Here are the maximum zone-centre phonon frequency without LO shift and minimum optical phonon frequency I calculated for 18 crystals of space group Cmmm, using MACE-MPA-0 as implemented in MACE.

```
crystal,"max. phonon at Γ, no LO shift (cm⁻¹)",min. optical phonon at Γ (cm⁻¹)
TaAlO4,800,125.0
Ba3Ni,115,44.4
Nb2O5,757,-222.9
NaLaHf2O6,771,-94.7
Ir2RuWO8,631,126.6
ZrTiS2O2,578,-265.5
HfSiGe2O8,852,105.0
HfTiO4,758,-188.2
TaNb2VO8,704,77.5
PtRhO4,622,39.2
MgNiF4,501,82.5
Co3Ru,208,91.8
NbBiSe4,205,-77.1
TiTaS4,380,61.4
W2SeO9,884,-264.1
AlMo,280,93.0
Fe5NiPt2,217,79.2
Co2WMo,229,61.5
```

No crystal in the table has a maximum zone-centre phonon frequency without LO shift above that of W2SeO9, which is 884 cm⁻¹, or below that of Ba3Ni, which is 115 cm⁻¹. The minimum optical phonon frequency and the maximum zone-centre phonon frequency without LO shift do not seem to be connected in any obvious way here. If you separate out the 10 crystals that contain oxygen, their mean maximum zone-centre phonon frequency without LO shift is 736 cm⁻¹, against 267 cm⁻¹ for the remaining ones.

The table lists the phonon frequencies, and any that are negative are really imaginary. That is the sign that the structure is not stable in this particular form.